## Minimum direct gap and electron affinity in films that contain antimony, calculated values

The minimum direct gap and electron affinity shown for these 12 films that contain antimony come from PBE calculations run in CP2K. Before these calculations, the structures had been relaxed with r2SCAN.

```
crystal            crystal structure                     film  minimum direct gap (eV)  electron affinity (eV)
GaIn2Sb2As(11-20)               P3m1                    4.4 Å                     1.46                    3.71
AlGa2InSb4(11-20)                R3m                    4.4 Å                     1.37                    3.70
CaMg2Sb2(10-11)                P-3m1                    7.1 Å                     1.16                    3.82
AlGa2Sb3(11-20)                 P3m1                    8.8 Å                     1.11                    3.95
AlIn2SbAs2(11-20)               P3m1                    8.6 Å                     1.05                    3.86
Al7Sb2As5(110)                     –  14 Å, Sb at the surface                     1.02                    4.34
Al3SbAs2(11-20)                 P3m1                   10.3 Å                     0.90                    4.28
GaInSb2(11-20)                   R3m                    9.1 Å                     0.88                    3.90
Al3Ga3Sb2As4(010)                 Cm                   12.5 Å                     0.84                    4.07
ScNiSb(110)             half-Heusler                    4.3 Å                     0.49                    3.40
Ga4SbAsP2(11-20)                 R3m                    6.1 Å                     0.36                    4.72
YPtSb(110)              half-Heusler                    4.6 Å                     0.22                    3.29
```

The minimum direct gap does not follow the electron affinity in any clear way here. Of the crystals listed, GaIn2Sb2As(11-20) has the largest minimum direct gap, at 1.46 eV, and YPtSb(110) the smallest, at 0.22 eV. For the 4 crystals that contain indium, the mean minimum direct gap comes to 1.19 eV. For the others it comes to 0.76 eV.